Here we collect calculated formation energy, Debye temperature, Young's modulus and density for 12 crystals of space group Cm that contain germanium. The calculations used r2SCAN and were run in the unnamed code.

```
crystal	formation energy (eV/atom)	elastic Debye temperature (K)	Young's modulus (GPa)	density (g/cm³)
Sc2SiGeO7	-3.10	604	172.9	3.817
WMoSiGe3	-0.07	547	387.0	9.945
Si9Ge2Sn	0.05	509	148.7	3.308
Si7Ge4Pb	0.12	417	133.2	4.307
Cu2HgGeTeSeS2	-0.28	234	64.3	6.107
Cu4SiGeTe6	-0.11	235	67.5	5.867
SiGe6Sn4C	0.25	322	107.3	5.482
Si7Ge4Sn	0.05	460	141.7	3.809
VMoSiGe3	-0.15	578	328.0	7.592
V2Mo2Si7Ge	-0.38	721	376.4	5.902
Cu2GeSe3	-0.23	214	48.5	5.545
Li2GeSe3	-0.78	189	26.2	3.726
```

V2Mo2Si7Ge has the highest Debye temperature in the table (721 K), and Li2GeSe3 the lowest (189 K). Crystals with a higher Debye temperature mostly have a higher Young's modulus as well, though this is a tendency and not a strict rule. The trend does not hold for Sc2SiGeO7 and WMoSiGe3. The Debye temperature is 604 K for Sc2SiGeO7 and 547 K for WMoSiGe3, while the Young's modulus is 172.9 GPa and 387.0 GPa respectively, so the Young's modulus of Sc2SiGeO7 is lower. If we separate out the 3 crystals that contain selenium, their mean Debye temperature comes to 212 K, against 488 K for the rest.